## Crystals that contain germanium, with computed minimum direct gaps

The table below lists the minimum direct gaps of 20 crystals that contain germanium, as calculated with HSE06 in VASP 6.6.1. Prior to these calculations, each crystal structure was relaxed with rev-vdW-DF2. It should be kept in mind that the mean atomic mass depends only on the formula and is not a computed result.

```
crystal	structure	minimum direct gap (eV)	mean atomic mass (u)
GeF2	P2_12_12_1	5.625	37
GeSnS3	P2_1/c	2.403	58
MgGe2SnO4	I4mm	2.155	44
Zn3GeO4	R3m	2.067	42
Mg2CdGeO4	Cm	1.947	37
Sc4GeTe7	P-3m1	1.803	95
Zn2Ge3Sn3O8	P4mm	1.698	52
Lu2Ge2O5	P-3m1	1.639	64
GeSnO2	P4/nmm	1.534	56
Ge2SeS	Pmc2_1	1.459	64
Sc2Ge2S5	P-3m1	1.376	44
In2Ge2O5	P-3m1	1.229	51
YGe2SbSe5	P3m1	1.050	83
InGe2SbS5	P3m1	1.004	60
Ge3SnSe4	P2_1/m	0.987	82
Sc2GeSb2Se7	P-3m1	0.767	80
Ge4TeSe3	P4mm	0.730	82
Ge2As2Te5	P-3m1	0.622	104
Ge2TeSe	P2_1/m	0.592	88
GeSb2Te4	R-3m	0.503	118
```

Of the crystals listed, GeF2 has the largest minimum direct gap (5.625 eV), while GeSb2Te4 has the smallest minimum direct gap (0.503 eV). The mean atomic mass and the minimum direct gap are seen to move in opposite directions in most cases, so that crystals with a higher mean atomic mass tend to show a smaller minimum direct gap. The trend does not hold for Sc4GeTe7 and InGe2SbS5: although Sc4GeTe7 has the higher mean atomic mass of the two (95 u against 60 u), its minimum direct gap of 1.803 eV is larger than the 1.004 eV of InGe2SbS5.